The following table summarizes the volume per atom and formation energy of 18 crystals that contain barium, as calculated with UPET at the PET-OMAD-S level. Unlike the other columns, the mean atomic mass is determined by the composition alone and was not calculated. Calculations of this kind do not establish whether all of these crystals can be made, and some of them exist only on paper.

```
crystal             mean atomic mass (u)  volume per atom (Å³)  formation energy (eV/atom)
Ba3CaS4 (Pm-3m)                     72.5                29.941                       -2.06
Ba2ZrTiSe6 (P-3m1)                  88.8                26.089                       -1.57
BaC2 (I4/mmm)                       53.8                22.307                        0.17
BaNaInP2 (P-4m2)                    67.4                34.142                       -0.20
BaSrSi4 (P2/m)                      56.2                23.656                       -0.41
BaSrAl8 (P4/nmm)                    44.1                22.341                       -0.21
Ba5As3H (P6_3/mcm)                 101.4                31.290                       -1.01
BaNaCa5LiN2 (Amm2)                  39.6                30.182                       -0.46
BaNbS3 (P6_3/mmc)                   65.3                22.587                       -1.54
Ba2PCl (R-3m)                       85.3                34.190                       -1.67
Ba4I5Cl3 (Pm)                      107.5                36.521                       -2.19
BaSrCa8 (P4/m)                      54.6                43.192                        0.01
BaSi2 (P6/mmm)                      64.5                24.409                       -0.39
Ba2Mg4Sb3As (Cm)                    81.2                30.306                       -0.81
BaPtSi (P2_13)                     120.2                24.238                       -0.96
BaAl2Si2 (Pnma)                     49.5                22.818                       -0.31
Ba2Si3Ge (Imm2)                     71.9                25.324                       -0.42
BaSrAl8 (C2/m)                      44.1                22.346                       -0.21
```

On the whole, crystals with a higher mean atomic mass are found to have a lower formation energy. Contrary to this tendency, BaNaInP2 has a higher mean atomic mass than BaNaCa5LiN2 (67.4 u against 39.6 u), while its formation energy is higher (-0.20 eV/atom against -0.46 eV/atom). An additional counterexample is provided by BaPtSi relative to Ba3CaS4. The higher mean atomic mass is found for BaPtSi (120.2 u, as opposed to 72.5 u), while the formation energy of BaPtSi, at -0.96 eV/atom, is higher than that of Ba3CaS4 at -2.06 eV/atom. A mean formation energy of -0.20 eV/atom is obtained for the 4 crystals that contain strontium, and one of -0.96 eV/atom for the remaining crystals. The mean atomic mass of BaNbS3 and BaSi2 is almost the same (65.3 u and 64.5 u), but their formation energy differs clearly (-1.54 eV/atom and -0.39 eV/atom).